Computed Fermi velocity, density of states near the Fermi level and mean nearest-neighbour distance across crystals that contain nickel

Set: 9 crystals that contain nickel. Quantities: Fermi velocity, density of states near the Fermi level and mean nearest-neighbour distance. Source: AM05 calculations in VASP.

\begin{tabular}{lrrrr}
\hline
crystal & structure & mean Fermi velocity (×10⁵ m/s) & DOS within 0.2 eV of the Fermi level (states/eV per atom) & mean nearest-neighbour distance (Å) \\
\hline
ZnNiAg2 & P4/mmm & 6.437 & 0.286 & 2.71 \\
NiB & Cmcm & 4.639 & 0.283 & 1.94 \\
Al2CoNi & P4/mmm & 3.822 & 0.572 & 2.46 \\
AlNiRuMo & P4mm & 3.700 & 0.732 & 2.53 \\
NbAlNiRu & P4mm & 3.450 & 0.860 & 2.56 \\
NiCu & Cmmm & 3.049 & 0.951 & 2.42 \\
GaNi3 & Cu3Au type & 2.321 & 0.967 & 2.49 \\
YNi3 & Cu3Au type & 2.243 & 0.978 & 2.68 \\
MnCoNi2 & F-43m & 1.368 & 1.607 & 2.42 \\
\hline
\end{tabular}

The Fermi velocity spans from 1.368 ×10⁵ m/s for MnCoNi2 to 6.437 ×10⁵ m/s for ZnNiAg2. In most cases, where the density of states near the Fermi level is higher, the Fermi velocity is lower. ZnNiAg2 goes against this. Its density of states near the Fermi level is higher than that of NiB (0.286 states/eV per atom against 0.283 states/eV per atom). Yet its Fermi velocity is higher (6.437 ×10⁵ m/s against 4.639 ×10⁵ m/s).